Distance to the site's neighbours and change in volume per atom in gallium-doped crystals

We use UPET 0.3.1 to calculate, with PET-OMat-S+D3(BJ), the distance to the site's neighbours and change in volume per atom of 9 gallium-doped crystals. The table collects the results.

```
crystal    crystal structure                                                              defect  mean distance to neighbours (Å)  change in volume (%)
Hg2SiO4                 Fddd                                          Ga-doped, cell of 28 atoms                             1.86                 −0.14
ZrO2                P4_2/nmc                                          Ga-doped, cell of 24 atoms                             1.90                 −1.39
Si3Ge3N8                  R3                                          Ga-doped, cell of 28 atoms                             1.93                  2.25
CaLa2RuO6                R-3                                          Ga-doped, cell of 40 atoms                             2.02                 −0.02
Ge2SnO6                 C2/c                                          Ga-doped, cell of 36 atoms                             2.03                 −1.90
BP                  wurtzite                                          Ga-doped, cell of 36 atoms                             2.21                  3.56
ZrS2               CdI2 type                                          Ga-doped, cell of 27 atoms                             2.50                 −0.91
HfSnS4                  Imma                                          Ga-doped, cell of 24 atoms                             2.51                 −2.18
ZnCdTe2                  R3m  Ga-doped, −3% biaxial strain in the (0001) plane, cell of 28 atoms                             2.65                  0.75
```

We find the largest change in volume per atom for Ga-doped BP, at 3.56 %, and the smallest change in volume per atom for Ga-doped HfSnS4, at −2.18 %. The distance to the site's neighbours does not follow the change in volume per atom in any clear way across these crystals.